Below are 14 crystals that contain cadmium. Their mean nearest-neighbour distance and density come from calculations with LDA, run in VASP 6.6.1. The mean atomic mass follows from the formula alone. No calculation of the crystal is needed for it.

```
crystal,structure,mean atomic mass (u),mean nearest-neighbour distance (Å),density (g/cm³)
Mg2CdO3,P-3m1,34.84,2.133,5.7
VCd2AsO7,C2/m,42.06,1.789,5.2
CdCu2O4,I4_1/a,43.36,1.892,7.0
Zn4CdCuO6,R3,44.46,1.961,6.2
Zn4CdGeO6,R3,45.21,1.936,6.1
Mg2ZnCd3O6,Cm,45.60,2.002,5.6
InCdS2Cl,P2/m,65.36,2.533,4.8
CdS,rock salt,72.23,2.678,6.2
Mg5CdTe6,C2,83.29,2.868,5.3
CdHgS2,R-3m,94.28,2.686,8.0
CdSnAs2,I-42d,95.24,2.609,5.8
Cd5Te4S,R3m,110.45,2.694,5.9
RbLuCd6,C2/m,116.86,2.904,7.8
CdI2,P3m1,122.07,2.947,6.1
```

The largest mean nearest-neighbour distance in this set belongs to CdI2, and the smallest mean nearest-neighbour distance belongs to VCd2AsO7. Their values are 2.947 Å and 1.789 Å. On the whole, a higher mean atomic mass goes with a larger mean nearest-neighbour distance in this table. A few crystals may not follow this. Zn4CdGeO6 and Mg2CdO3 go against this tendency. Zn4CdGeO6 has the higher mean atomic mass of the two (45.21 u and 34.84 u), but its mean nearest-neighbour distance of 1.936 Å is smaller than that of Mg2CdO3, which is 2.133 Å. With LDA, volumes tend to come out a little too small, and so densities come out a little too high.